## Ionisation energy and band gap: calculated values for sheets that contain gallium

The table lists the ionisation energy and band gap of 12 sheets that contain gallium, calculated with HSE06@PBE in GPAW. The structures used here come from an earlier relaxation with r2SCAN+D3(BJ).

| crystal | form | ionisation energy (eV) | band gap (eV) |
|---|---|---|---|
| Ga2SeS | single layer | 6.428 | 3.11 |
| GaTeCl | 2 layers | 7.007 | 3.08 |
| GaS | turned 180°, S over Ga | 6.436 | 2.84 |
| GaIn2Se3 | single layer | 6.337 | 2.45 |
| Ga3In3Se4S2 | single layer | 6.333 | 2.42 |
| Ga3InSe4 | 2 layers | 5.973 | 2.06 |
| Ga4TeSe3 | 2 layers | 5.808 | 2.02 |
| GaIn3Te4 | single layer | 5.742 | 2.01 |
| GaSe | 4 layers | 5.616 | 1.98 |
| AlGaTe2 | 2 layers | 5.520 | 1.98 |
| Ga5InTe6 | 2 layers | 5.253 | 1.87 |
| Ga2In4TeSe5 | single layer | 5.930 | 1.83 |

The ionisation energy is highest for GaTeCl (7.007 eV) and lowest for Ga5InTe6 (5.253 eV). With some exceptions, the crystals with higher ionisation energies are also those with larger band gaps. Ga2In4TeSe5 and GaSe run against this tendency. Although the ionisation energy of Ga2In4TeSe5 is higher, 5.930 eV as against 5.616 eV, its band gap (1.83 eV) is smaller than that of GaSe (1.98 eV). Averaged over the 3 crystals that contain sulfur, the ionisation energy is 6.399 eV, compared with 5.910 eV for the rest.